Crystals of space group P2/m: density, longitudinal speed of sound and bulk modulus

The table gives calculated values for 9 crystals of space group P2/m. It shows the density, longitudinal speed of sound and bulk modulus. We used PET-MAD-S 1.6 in UPET for all of them.

```
crystal     density (g/cm³)  longitudinal speed of sound (km/s)  bulk modulus (GPa)
ReW3                   19.6                                 4.5                 243
Hf3Mo3CN5              11.4                                 5.6                 251
TiTaNb2C4               8.8                                 7.2                 236
Pb4TeSeS2               7.7                                 3.2                  48
TiRu2WO8                7.3                                 6.9                 222
LuScF6                  5.4                                 5.3                  95
Sc3AlInN5               5.3                                 8.7                 209
Na2LiAs3S6              3.6                                 5.6                  63
Na2LiSc3S6              2.9                                 7.2                  77
```

The highest bulk modulus belongs to Hf3Mo3CN5, with 251 GPa. The lowest bulk modulus belongs to Pb4TeSeS2, with 48 GPa. In most cases, a higher density goes with a higher bulk modulus. There may be exceptions. An exception is Pb4TeSeS2. Its density is higher than that of Sc3AlInN5, at 7.7 g/cm³ against 5.3 g/cm³. Its bulk modulus is lower, though, at 48 GPa against 209 GPa. Taking only the 3 crystals that contain sulfur, the mean bulk modulus is 63 GPa. Taking all the others, it is 209 GPa.